## Density, volume per atom and band gap for crystals that contain zirconium

The following 8 crystals that contain zirconium are listed with their density, volume per atom and band gap, as calculated in GPAW 26.7.0 with PBEsol.

```
crystal                density (g/cm³)  volume per atom (Å³)  band gap (eV)
ZrCoBi (half-Heusler)            10.32                 19.26           1.01
ZrPtSiGe (Pm)                     9.50                 16.91           0.00
ZrPtSi (half-Heusler)             9.35                 18.62           1.35
ZrFe2C (Heusler)                  8.17                 10.93           0.00
MgZrInRu (P4mm)                   7.38                 18.65           0.00
ZrAl8Co4 (I4/mmm)                 5.12                 13.55           0.00
ZrTiO4 (Pmn2_1)                   3.00                 18.73           3.33
ZrTiSi2O8 (P-4m2)                 2.03                 22.04           4.15
```

Similar volume per atom, different band gap: ZrPtSi (18.62 Å³, 1.35 eV) and ZrTiO4 (18.73 Å³, 3.33 eV). Crystals with a larger volume per atom mostly have a larger band gap as well. The tendency does not hold for ZrCoBi and ZrPtSi. Although the volume per atom of ZrCoBi (19.26 Å³) is larger than that of ZrPtSi (18.62 Å³), its band gap (1.01 eV) is smaller than that of ZrPtSi (1.35 eV). Not all of these crystals are known to be makeable. Calculations of this kind cannot show this, and some exist only on paper.